Crystals that contain germanium: minimum direct gaps

This page collects calculated minimum direct gaps for 10 crystals that contain germanium. The calculations used HSE06 as implemented in VASP. Before these calculations, all structures had been relaxed with PBE. Only the mean atomic mass is not a calculated value. It is derived from the formula.

```
crystal       structure  mean atomic mass (u)  minimum direct gap (eV)
GeSnC14           P-4m2                 22.47                      2.9
SiGeO4           P2_1/c                 27.45                      4.5
SiGe2C3              Cm                 34.90                      2.2
Ge3N4             Fd-3m                 39.13                      3.2
Si3Ge2               Cm                 45.90                      1.5
SiGe               Imm2                 50.36                      1.0
SiGe               Pmna                 50.36                      1.2
Cs2CdFeGe6N6      Fm-3m                 59.62                      3.0
Si2Ge3Sn           Imm2                 65.46                      1.0
Ge4PbTe3Se2        I4mm                103.85                      0.3
```

The minimum direct gap mostly runs against the mean atomic mass. A crystal whose mean atomic mass is higher usually has a smaller minimum direct gap. An exception appears with Cs2CdFeGe6N6, whose mean atomic mass of 59.62 u exceeds that of Si3Ge2 (45.90 u). Its minimum direct gap, 3.0 eV, is nevertheless larger than that of Si3Ge2, 1.5 eV. At the two ends of the minimum direct gap range are SiGeO4, with 4.5 eV, and Ge4PbTe3Se2, with 0.3 eV.